The following 11 crystals that contain selenium are listed with their mean nearest-neighbour distance, static permittivity, band gap and electronic permittivity, as calculated with PBE in the program VASP 6.6.1.

\begin{tabular}{lrrrrr}
\hline
crystal & structure & mean nearest-neighbour distance (Å) & static relative permittivity & band gap (eV) & electronic relative permittivity \\
\hline
Ca2WSeO8 & I-4 & 1.8626 & 11 & 3.8 & 3.56 \\
Mg2Zn2SeS3 & P3m1 & 2.4191 & 8 & 1.8 & 5.17 \\
GeSnSe4 & I-4 & 2.4264 & 11 & 1.4 & 6.99 \\
Mg3Se2S & Imm2 & 2.5112 & 7 & 2.6 & 4.45 \\
Ba2SeS3 & P1 & 2.5293 & 11 & 1.2 & 5.68 \\
Mg2Zn2TeSe3 & Fmm2 & 2.5488 & 9 & 1.5 & 6.22 \\
Li2Se & antifluorite & 2.6002 & 8 & 3.0 & 4.35 \\
Na2Se & antifluorite & 2.9607 & 7 & 2.0 & 3.91 \\
K8Se3S & Pm-3m & 3.2960 & 6 & 2.1 & 3.25 \\
K2Se & antifluorite & 3.3567 & 6 & 2.1 & 3.30 \\
Rb2Se & antifluorite & 3.5163 & 6 & 1.8 & 3.33 \\
\hline
\end{tabular}

Of the crystals in the table, GeSnSe4 has the highest electronic permittivity at 6.99, and K8Se3S has the lowest, at 3.25. As a rule, the crystals with the higher static permittivity are also those whose electronic permittivity is higher. The trend does not hold everywhere. Compared with Mg2Zn2SeS3, Ca2WSeO8 has a higher static permittivity (11 against 8), but its electronic permittivity is lower (3.56 against 5.17). Replacing one element by the next member of its group sometimes raises and sometimes lowers the electronic permittivity, as the series Li2Se 4.35, Na2Se 3.91, K2Se 3.30, Rb2Se 3.33 shows.